For 8 films that contain magnesium, the minimum direct gap, ionisation energy and electron affinity were calculated with PBE+rVV10L using VASP 6.6.1. The results are collected in the following table. The atomic positions and cell parameters were fixed at the result of a preceding relaxation with PBEsol.

```
crystal             crystal structure                    film  minimum direct gap (eV)  ionisation energy (eV)  electron affinity (eV)
MgTiBi2O6(11-20)                  R-3                  11.3 Å                    2.212                     5.7                     3.7
KMg3Tl2Bi3(100)                     –  7 Å, Tl at the surface                    0.237                     4.4                     4.2
SrMg4PbC2O2(11-20)                  –  8 Å, Pb at the surface                    0.528                     3.9                     3.4
Mg2ZnO3(10-10)                  P-3m1                   5.2 Å                    1.278                     5.6                     4.3
MgSnN2(11-20)                     R3m                   6.8 Å                    0.424                     5.1                     4.7
MgGeO3(0001)                      R-3                  18.3 Å                    3.897                     5.8                     2.1
MgZr2O5(001)                     Cmcm                  15.6 Å                    3.842                     5.4                     1.6
KMgBi(100)                          –   7 Å, K at the surface                    0.330                     3.6                     3.3
```

Of the crystals in the table, MgGeO3(0001) has the largest minimum direct gap at 3.897 eV, and KMg3Tl2Bi3(100) the smallest at 0.237 eV. A larger minimum direct gap mostly goes together with a higher ionisation energy in this table. The tendency does not hold for SrMg4PbC2O2(11-20) and KMg3Tl2Bi3(100): with 0.528 eV the minimum direct gap of SrMg4PbC2O2(11-20) is larger than the 0.237 eV of KMg3Tl2Bi3(100), while the ionisation energy of SrMg4PbC2O2(11-20), 3.9 eV, is lower than that of KMg3Tl2Bi3(100), 4.4 eV. For the 5 crystals that contain oxygen, the minimum direct gap averages 2.351 eV. The corresponding figure for the other crystals is 0.330 eV.